The table lists 9 crystals that contain vanadium with their mean nearest-neighbour distance and density of states near the Fermi level, calculated with PBEsol in VASP.

```
crystal,mean nearest-neighbour distance (Å),DOS within 0.2 eV of the Fermi level (states/eV per atom)
TiV2W (Heusler),2.65,1.7
TaV (P-3m1),2.61,1.6
YZrTaV (Pmm2),2.86,1.1
TiVFe2 (P4/mmm),2.47,0.9
V2Te2S (P-6m2),2.49,0.5
Ta3VSi4 (Pmmm),2.56,0.5
HfTiNbVN4 (P2/m),2.15,0.5
TaVWN3 (Amm2),2.14,0.4
Hf2V2N3 (R3m),2.10,0.4
```

Of all entries, the mean nearest-neighbour distance is largest for YZrTaV, at 2.86 Å, and smallest for Hf2V2N3, at 2.10 Å. The mean nearest-neighbour distance and the density of states near the Fermi level tend to increase together. Ta3VSi4 and TiVFe2 run against this. Ta3VSi4 has the larger mean nearest-neighbour distance (2.56 Å against 2.47 Å), but its density of states near the Fermi level, 0.5 states/eV per atom, is lower than the 0.9 states/eV per atom of TiVFe2.